### Formation energy, volume per atom and maximum zone-centre phonon frequency without LO shift of crystals of space group P3m1

The following table covers 12 crystals of space group P3m1. Their formation energy, volume per atom and maximum zone-centre phonon frequency without LO shift are not measured values but results of SevenNet-0 calculations that I carried out with SevenNet. I obtained the mean atomic mass from the formula, not from the calculations.

\begin{tabular}{lrrrr}
\hline
crystal & formation energy (eV/atom) & volume per atom (Å³) & mean atomic mass (u) & max. phonon at Γ, no LO shift (cm⁻¹) \\
\hline
Cr2Mo4CN5 & -0.3810 & 9.8 & 47.49 & 606.6 \\
TiNbCrN3 & -1.0117 & 9.9 & 39.13 & 619.1 \\
HfCuN2 & -0.7081 & 12.0 & 67.51 & 694.3 \\
AlB3Sb2N2 & 0.1482 & 12.9 & 41.37 & 1129.7 \\
HfCdN2 & -0.7891 & 13.8 & 79.73 & 577.6 \\
In5BN6 & 0.1472 & 14.6 & 55.75 & 1143.0 \\
Al4SbPN2 & -0.5743 & 15.9 & 36.08 & 651.7 \\
YZr3HfAlN2 & -1.0304 & 18.2 & 74.51 & 435.9 \\
KLiSO & -0.9934 & 21.7 & 23.52 & 813.6 \\
MgZn3Se4 & -0.8462 & 24.5 & 67.04 & 280.4 \\
MnCdSe2 & -0.5129 & 27.9 & 81.32 & 208.9 \\
Ba2TeO & -1.8970 & 41.5 & 104.56 & 279.1 \\
\hline
\end{tabular}

A higher mean atomic mass usually goes with a lower maximum zone-centre phonon frequency without LO shift in this table. In5BN6 does not fit this tendency: its mean atomic mass is higher than that of Al4SbPN2 (55.75 u against 36.08 u), yet its maximum zone-centre phonon frequency without LO shift is higher (1143.0 cm⁻¹ against 651.7 cm⁻¹). HfCuN2 and Cr2Mo4CN5 form another exception. In my results the mean atomic mass of HfCuN2 is 67.51 u and that of Cr2Mo4CN5 is 47.49 u, making it the higher mean atomic mass of the two. The maximum zone-centre phonon frequency without LO shift of HfCuN2, however, is 694.3 cm⁻¹, which is higher than the 606.6 cm⁻¹ found for Cr2Mo4CN5. In5BN6 has the highest maximum zone-centre phonon frequency without LO shift in the table, at 1143.0 cm⁻¹, while MnCdSe2 has the lowest, at 208.9 cm⁻¹.

These calculations say nothing about whether every crystal listed can be made, and some exist only on paper.